Overview of the calculated lattice parameter a and elastic constant C44 of crystals of space group Pa-3

Calculations with rVV10, carried out in the unnamed plane-wave code, provided the lattice parameter a and elastic constant C44 of the 6 crystals of space group Pa-3 given in the table.

```
crystal  a (Å)  C44 (GPa)
Se2C     7.029          5
PdSe2    6.336         23
PdS2     6.016         30
Te2C     7.472          4
PdTe2    6.770         22
CS2      6.746          4
```

A monotonic decrease of the elastic constant C44 is found down the group in the series PdS2 30 GPa, PdSe2 23 GPa, PdTe2 22 GPa. Where the lattice parameter a is larger, the elastic constant C44 is mostly lower. One deviation from the trend is found when Se2C is compared with CS2: with a larger lattice parameter a (7.029 Å against 6.746 Å), Se2C nevertheless has an elastic constant C44 that is higher (5 GPa against 4 GPa).